For 10 crystals of space group P4/mmm, elastic constant C13, formation energy and effective hole mass were calculated with PBE, using VASP 6.6.1. The results are collected below.

| crystal | C13 (GPa) | formation energy (eV/atom) | hole mass (mₑ) |
|---|---|---|---|
| SrZrAl2O6 | 106 | -2.9299 | 0.8 |
| Sr2ZrSnO6 | 76 | -2.7359 | 1.4 |
| HfAl2SnO6 | 117 | -2.4511 | 0.4 |
| HfTiPb2O6 | 102 | -2.4185 | 0.5 |
| NbAlPb2O6 | 112 | -2.1498 | 0.5 |
| BaPbO2 | 47 | -1.7369 | 0.2 |
| SrLi4Se2Br2 | 15 | -1.4910 | 0.9 |
| Cs2GePbCl6 | 10 | -1.4398 | 0.2 |
| K6IBrO2 | 9 | -1.3281 | 1.3 |
| Ag2ClF | 41 | -0.6811 | 0.7 |

Most crystals with a higher elastic constant C13 have a lower formation energy, with some exceptions. Compare NbAlPb2O6 and Sr2ZrSnO6. With 112 GPa, the elastic constant C13 of NbAlPb2O6 is higher than the 76 GPa of Sr2ZrSnO6, yet its formation energy, -2.1498 eV/atom, is higher than -2.7359 eV/atom. The elastic constant C13 ranges from 9 GPa for K6IBrO2 to 117 GPa for HfAl2SnO6.